### Data on mean nearest-neighbour distance and formation energy for crystals of space group C2

For 13 crystals of space group C2, the mean nearest-neighbour distance and formation energy were calculated with revPBE using SIESTA and are given below.

```
crystal	mean nearest-neighbour distance (Å)	formation energy (eV/atom)
Zr2HfO6	1.97	-3.1626
HfTi2O6	1.84	-3.0635
TiSiO4	1.72	-2.7816
HfCdSi2O7	1.74	-2.5149
TiCdSi2O7	1.73	-2.3586
CdSi2SnO7	1.75	-1.9131
CdSi2GeO7	1.73	-1.8608
CdSi2PbO7	1.76	-1.6969
Si3SnS8	2.20	-0.5157
Al8Ni2PtRu	2.55	-0.4862
Al8Cu2PtRu	2.57	-0.3509
VCoNi3Mo	2.55	-0.1076
VCo2Ni2Mo	2.54	-0.0588
```

A larger mean nearest-neighbour distance mostly goes with a higher formation energy. Compared with CdSi2GeO7, Zr2HfO6 has a larger mean nearest-neighbour distance, 1.97 Å against 1.73 Å, and nevertheless a lower formation energy, -3.1626 eV/atom against -1.8608 eV/atom. With 2.57 Å, Al8Cu2PtRu shows the largest mean nearest-neighbour distance. TiSiO4 shows the smallest, with 1.72 Å. Calculations of this kind do not establish whether all of these crystals can be synthesised, and some exist only on paper.